**Table of maximum zone-centre phonon frequency without LO shift, minimum optical phonon frequency and mean nearest-neighbour distance for crystals that contain nitrogen**

This table gives calculated maximum zone-centre phonon frequency without LO shift, minimum optical phonon frequency and mean nearest-neighbour distance for 13 crystals that contain nitrogen. The method is PBE, and the program is VASP 6.6.1.

```
crystal,structure,"max. phonon at Γ, no LO shift (cm⁻¹)",min. optical phonon at Γ (cm⁻¹),mean nearest-neighbour distance (Å)
SrN2,I4/mmm,1536.05,223.3,1.68
SiGeN2O,P2_1,965.77,155.9,1.71
B2PN,P3m1,953.72,275.2,1.70
B4P3N,Pmm2,889.48,265.2,1.78
ZrWN2O2,Pc,820.50,115.5,1.98
Zr3N4,I-43d,749.03,83.2,2.08
Al2InN3,P-3m1,683.46,148.4,2.11
ScAlN2,R3m,673.49,165.3,1.96
YSc3In3N7,I4mm,633.93,73.3,2.27
TaVN2,Pmm2,627.50,235.7,2.15
Sc2GaN3,Immm,578.13,74.4,2.19
LuScIn2N4,Cm,558.90,98.8,2.31
TaNbN2,P-3m1,529.80,170.5,2.21
```

- The maximum zone-centre phonon frequency without LO shift and the mean nearest-neighbour distance tend to move in opposite directions: a higher maximum zone-centre phonon frequency without LO shift usually comes with a smaller mean nearest-neighbour distance.
- The tendency does not hold for Zr3N4 and ScAlN2. The maximum zone-centre phonon frequency without LO shift of Zr3N4 is higher (749.03 cm⁻¹ against 673.49 cm⁻¹), but its mean nearest-neighbour distance is larger (2.08 Å against 1.96 Å).
- The trend also fails for YSc3In3N7 relative to Sc2GaN3. Although its maximum zone-centre phonon frequency without LO shift is higher (633.93 cm⁻¹ versus 578.13 cm⁻¹), YSc3In3N7 has a mean nearest-neighbour distance of 2.27 Å, which is larger than the 2.19 Å of Sc2GaN3.
- The largest mean nearest-neighbour distance belongs to LuScIn2N4 (2.31 Å), the smallest mean nearest-neighbour distance to SrN2 (1.68 Å).